Films with (0001) faces, with work function and density of states near the Fermi level

Each of the 17 films with (0001) faces in this table has its work function and density of states near the Fermi level given, calculated with LDA in SIESTA. Before these calculations, the structures had been relaxed with PBEsol.

<table>
<tr><th>crystal</th><th>crystal structure</th><th>film</th><th>work function (eV)</th><th>DOS within 0.2 eV of the Fermi level (states/eV per atom)</th></tr>
<tr><td>Li3Ga2(0001)</td><td>R-3m</td><td>4.6 Å</td><td>2.37</td><td>0.51</td></tr>
<tr><td>Y(0001)</td><td>hcp</td><td>13.9 Å</td><td>2.73</td><td>2.15</td></tr>
<tr><td>Nb2WMo2(0001)</td><td>R-3m</td><td>9.2 Å</td><td>3.78</td><td>0.89</td></tr>
<tr><td>TiW2(0001)</td><td>CdI2 type</td><td>11.0 Å</td><td>3.83</td><td>1.13</td></tr>
<tr><td>Fe2Ni(0001)</td><td>CdI2 type</td><td>12.1 Å</td><td>3.86</td><td>1.28</td></tr>
<tr><td>MgAl2(0001)</td><td>CdI2 type</td><td>14.3 Å</td><td>4.05</td><td>0.40</td></tr>
<tr><td>NbSi2(0001)</td><td>P6_222</td><td>6.6 Å</td><td>4.15</td><td>0.91</td></tr>
<tr><td>Pt2Bi3Sb(0001)</td><td>R-3</td><td>11.9 Å</td><td>4.25</td><td>0.61</td></tr>
<tr><td>NbGe2(0001)</td><td>P6_222</td><td>6.8 Å</td><td>4.28</td><td>0.81</td></tr>
<tr><td>TaSi2(0001)</td><td>P6_222</td><td>10.9 Å</td><td>4.30</td><td>0.71</td></tr>
<tr><td>VSi2(0001)</td><td>P6_222</td><td>4.2 Å</td><td>4.35</td><td>0.77</td></tr>
<tr><td>VGe2(0001)</td><td>P6_222</td><td>6.6 Å</td><td>4.37</td><td>1.01</td></tr>
<tr><td>Mn3Sn(0001)</td><td>P6_3/mmc</td><td>8.5 Å</td><td>4.58</td><td>1.44</td></tr>
<tr><td>Ru3W(0001)</td><td>P6_3/mmc</td><td>8.6 Å</td><td>4.80</td><td>1.00</td></tr>
<tr><td>InCu3O2(0001)</td><td>R-3m</td><td>9.7 Å</td><td>4.82</td><td>0.05</td></tr>
<tr><td>Fe2Co3(0001)</td><td>–</td><td>10 Å, Fe at the surface</td><td>5.16</td><td>1.23</td></tr>
<tr><td>CoNi3(0001)</td><td>P6_3/mmc</td><td>6.0 Å</td><td>5.32</td><td>1.54</td></tr>
</table>

The density of states near the Fermi level ranges from 0.05 states/eV per atom for InCu3O2(0001) up to 2.15 states/eV per atom for Y(0001). Knowing the work function of a crystal in this table tells us little about its density of states near the Fermi level. Ru3W(0001) (work function 4.80 eV) and InCu3O2(0001) (work function 4.82 eV) are nearly level in work function. In density of states near the Fermi level they differ clearly, 1.00 states/eV per atom against 0.05 states/eV per atom.